This memo covers 11 single layers. For each one the table gives electron affinity and band gap, as calculated with HSE06 in VASP. Structural relaxation was done separately and earlier, with PBEsol.

```
crystal     electron affinity (eV)  band gap (eV)
ZrSe2                          5.0           1.05
Ge4Se3S                        3.1           1.37
Cs2O                           1.1           1.39
ScSb2Se4Br                     4.1           1.55
Sn3Se2S4                       4.9           1.78
CuTe2Cl                        4.0           1.89
Na2O                           1.4           1.92
Pb2SO                          2.7           2.01
MnNi2Cl6                       3.9           3.69
PbTiO3                         1.4           4.11
ZrSnO4                         4.8           4.32
```

We could not find any clear link between electron affinity and band gap in these results. ZrSnO4 comes out on top for band gap with 4.32 eV, while ZrSe2 sits at the bottom with 1.05 eV. For band gap, the mean is 1.44 eV across the 4 crystals that contain selenium and 2.76 eV across the others.